## Films with (110) faces: density of states near the Fermi level and mean nearest-neighbour distance

For 13 films with (110) faces, the density of states near the Fermi level and mean nearest-neighbour distance were calculated at the PBEsol level using SIESTA. The results are collected in the following table.

| crystal | crystal structure | film | DOS within 0.2 eV of the Fermi level (states/eV per atom) | mean nearest-neighbour distance (Å) |
|---|---|---|---|---|
| NiPtSi2(110) | P4mm | 9.2 Å | 0.2 | 2.35 |
| LiTiO2(110) | P4/mmm | 6.3 Å | 0.2 | 1.97 |
| LiIn(110) | CsCl type | 4.7 Å | 0.3 | 2.97 |
| MgPd(110) | CsCl type | 11.3 Å | 0.4 | 2.69 |
| Al3Cu5Bi2(110) | – | 10 Å, Bi at the surface | 0.4 | 2.57 |
| LiIn2Ru(110) | Heusler | 9.1 Å | 0.5 | 2.75 |
| NaBi(110) | P4/mmm | 14.4 Å | 0.5 | 3.29 |
| Li3Mn2Ag5(110) | – | 11 Å, Mn at the surface | 0.5 | 2.68 |
| LiMg(110) | CsCl type | 14.5 Å | 0.5 | 2.93 |
| ZrHfRu2(110) | – | 9 Å, Zr at the surface | 0.7 | 2.72 |
| Lu2ScAg3(110) | – | 7 Å, Lu at the surface | 0.9 | 2.88 |
| Fe3Ni2(110) | I4/mmm | 5.3 Å | 1.0 | 2.43 |
| FeRu2Si(110) | Heusler | 4.2 Å | 1.3 | 2.48 |

The 3 crystals that contain ruthenium have a mean density of states near the Fermi level of 0.8 states/eV per atom. The others have a mean of 0.5 states/eV per atom. Within this set, the mean nearest-neighbour distance does not follow the density of states near the Fermi level in any clear way.